Band gaps for crystals that contain nitrogen: calculated values

Here we have 8 crystals that contain nitrogen. Their band gaps were computed with LDA, using GPAW. For the structures, we relied on a prior relaxation with r2SCAN. Unlike the other columns, the mean atomic mass needs no calculation, since the formula fixes it.

| crystal | structure | mean atomic mass (u) | band gap (eV) |
|---|---|---|---|
| BaPbNCl | Pmm2 | 98.5 | 0.000 |
| In6As5N | P31m | 89.8 | 0.000 |
| Hf3Ti2MoN6 | C2/m | 67.6 | 0.000 |
| NbNF | Pmn2_1 | 42.0 | 0.000 |
| Sc2AlIn2N5 | C2/m | 41.7 | 1.460 |
| GaAl3N4 | P3m1 | 25.8 | 3.504 |
| Si5GeN8 | I-4 | 23.2 | 3.576 |
| AlN | P4_2/mnm | 20.5 | 3.926 |

If you compare crystals two at a time, the one with the larger band gap mostly has the lower mean atomic mass. Among the crystals that contain aluminium, 3 in number, the mean band gap is 2.963 eV. For the other crystals it is 0.715 eV.